For 7 crystals that contain oxygen, the band gaps were calculated with RPBE. The program used was VASP. The table below shows the results. The column with the mean atomic mass was not calculated. It is obtained from the formula of each crystal.

| crystal | structure | band gap (eV) | mean atomic mass (u) |
|---|---|---|---|
| Ag2O | Pn-3m | 0.00 | 77.2 |
| MgVCl2O | Cm | 0.60 | 32.4 |
| SrO | rock salt | 3.41 | 51.8 |
| CaO | R-3m | 3.65 | 28.0 |
| La2O3 | P-3m1 | 3.89 | 65.2 |
| SiO2 | I4_122 | 4.89 | 20.0 |
| SiO2 | P4_32_12 | 5.56 | 20.0 |

When the crystals are compared by band gap, those with a larger band gap mostly have a lower mean atomic mass. La2O3 and MgVCl2O do not follow this tendency. La2O3 has the larger band gap (3.89 eV against 0.60 eV), but its mean atomic mass is higher (65.2 u against 32.4 u). The band gap is largest for SiO2 (P4_32_12), at 5.56 eV, and smallest for Ag2O, at 0.00 eV. With RPBE, calculated band gaps usually come out smaller than the measured values.